Table of band gap and lattice parameter a for crystals of space group Fm-3m that contain chlorine

This table gives calculated values of the band gap and lattice parameter a for 14 crystals of space group Fm-3m that contain chlorine. The calculations were carried out with PBE in VASP.

```json
[
  {"crystal": "Cs3BiCl6", "band gap (eV)": 3.9, "a (Å)": 11.99},
  {"crystal": "Cs2TlBiCl6", "band gap (eV)": 2.2, "a (Å)": 11.58},
  {"crystal": "Cs2KScCl6", "band gap (eV)": 4.0, "a (Å)": 11.07},
  {"crystal": "Cs2YAgCl6", "band gap (eV)": 3.7, "a (Å)": 10.84},
  {"crystal": "Cs2TeCl6", "band gap (eV)": 2.8, "a (Å)": 10.83},
  {"crystal": "K2AgSbCl6", "band gap (eV)": 1.3, "a (Å)": 10.69},
  {"crystal": "Rb2InAgCl6", "band gap (eV)": 1.0, "a (Å)": 10.55},
  {"crystal": "YAg2AuCl6", "band gap (eV)": 0.0, "a (Å)": 10.54},
  {"crystal": "Cs2LiInCl6", "band gap (eV)": 2.8, "a (Å)": 10.48},
  {"crystal": "K2CuBiCl6", "band gap (eV)": 0.9, "a (Å)": 10.46},
  {"crystal": "Cs2CuAsCl6", "band gap (eV)": 0.5, "a (Å)": 10.27},
  {"crystal": "Rb2WCl6", "band gap (eV)": 0.0, "a (Å)": 10.20},
  {"crystal": "Cs2AlCuCl6", "band gap (eV)": 0.6, "a (Å)": 10.10},
  {"crystal": "K2WCl6", "band gap (eV)": 0.0, "a (Å)": 9.99}
]
```

The values of lattice parameter a span the interval between K2WCl6, at 9.99 Å, and Cs3BiCl6, at 11.99 Å. In general, the lattice parameter a is larger where the band gap is larger, with some exceptions.

Not every pair follows this rule. With 0.6 eV against 0.0 eV, Cs2AlCuCl6 has a larger band gap than YAg2AuCl6, but its lattice parameter a is smaller: 10.10 Å compared with 10.54 Å. Cs2LiInCl6 and K2AgSbCl6 also do not follow the tendency. Of the two, Cs2LiInCl6 has the larger band gap, 2.8 eV against 1.3 eV. Its lattice parameter a, however, is smaller, at 10.48 Å against 10.69 Å for K2AgSbCl6. The mean lattice parameter a is 11.34 Å among the 3 crystals that contain bismuth and 10.51 Å among those that do not.

As a rule, PBE gives band gaps that are smaller than those found by measurement.